Crystals of space group C2/m that contain cobalt: lattice parameter a, formation energy and density of states near the Fermi level

Let us work through a set of 15 crystals of space group C2/m that contain cobalt. Their lattice parameter a, formation energy and density of states near the Fermi level were calculated with SIESTA 5.4.2 at the PBE level and are listed below.

| crystal | a (Å) | formation energy (eV/atom) | DOS within 0.2 eV of the Fermi level (states/eV per atom) |
|---|---|---|---|
| AlCo2CuO4 | 11.71 | -1.0105 | 0.35 |
| ZrTaCo4Si4 | 10.38 | -0.6329 | 0.51 |
| ZrNbCo4Si4 | 10.41 | -0.6618 | 0.53 |
| ZrTiCo4Si4 | 10.36 | -0.6956 | 0.55 |
| Fe3CoPt4 | 9.29 | -0.2352 | 0.61 |
| Al3Co2Cu | 11.10 | -0.2082 | 0.62 |
| V2Co3Cu3 | 8.20 | 0.0110 | 0.67 |
| Al4Co3 | 11.20 | -0.1873 | 0.94 |
| Co2NiPdPt2 | 8.30 | -0.0509 | 1.10 |
| CoRhIr2 | 8.84 | 0.0145 | 1.17 |
| CoNi2Rh | 8.50 | 0.0344 | 1.23 |
| CoPd2Rh | 9.04 | 0.0963 | 1.26 |
| CoAu2Rh | 9.27 | 0.2884 | 1.29 |
| CoPt2Rh | 9.05 | -0.0032 | 1.34 |
| Co2IrRu | 8.53 | 0.1100 | 1.48 |

The largest lattice parameter a in the table belongs to AlCo2CuO4 (11.71 Å). The smallest belongs to V2Co3Cu3 (8.20 Å). As a rule, a higher formation energy tends to come with a smaller lattice parameter a in this table, though not in every case. A departure from this is found for CoAu2Rh and Co2NiPdPt2. Although the formation energy of CoAu2Rh is higher (0.2884 eV/atom versus -0.0509 eV/atom), its lattice parameter a is larger (9.27 Å versus 8.30 Å). Likewise, compare Al4Co3 with ZrTiCo4Si4. Although Al4Co3 has the higher formation energy of the two (-0.1873 eV/atom against -0.6956 eV/atom), its lattice parameter a is larger (11.20 Å against 10.36 Å). In the sequence CoNi2Rh 8.50 Å, CoPd2Rh 9.04 Å, CoPt2Rh 9.05 Å, only one element is replaced by the next one down its group, and each step raises the lattice parameter a. The mean lattice parameter a is 11.34 Å for the 3 crystals that contain aluminium and 9.18 Å for those that do not.